**Table of calculated effective hole mass and effective electron mass: crystals that contain germanium**

For 6 crystals that contain germanium, the effective hole mass and effective electron mass were calculated with AM05, using VASP 6.6.1. The results are given in the table below. The structures used here come from an earlier relaxation with r2SCAN.

| crystal | structure | hole mass (mₑ) | electron mass (mₑ) |
|---|---|---|---|
| ZrSi2GeO8 | C2/m | 1.499 | 0.94 |
| Hf3Ge3N8 | C2 | 0.873 | 0.68 |
| Zr3Ge3N8 | C2 | 0.956 | 0.67 |
| Si2Ge3SnN8 | Pm | 1.408 | 0.33 |
| Si8Ge7C | C2 | 0.209 | 0.28 |
| Ge4SnTe5 | Cm | 0.194 | 0.23 |

The effective electron mass and the effective hole mass mostly move in the same direction. A crystal with a larger effective electron mass usually also has a larger effective hole mass. One exception: Hf3Ge3N8 has a larger effective electron mass than Si2Ge3SnN8 (0.68 mₑ against 0.33 mₑ), while the effective hole mass of Hf3Ge3N8 is smaller (0.873 mₑ against 1.408 mₑ). Of the crystals in the table, ZrSi2GeO8 has the largest effective electron mass, at 0.94 mₑ, and Ge4SnTe5 has the smallest, at 0.23 mₑ.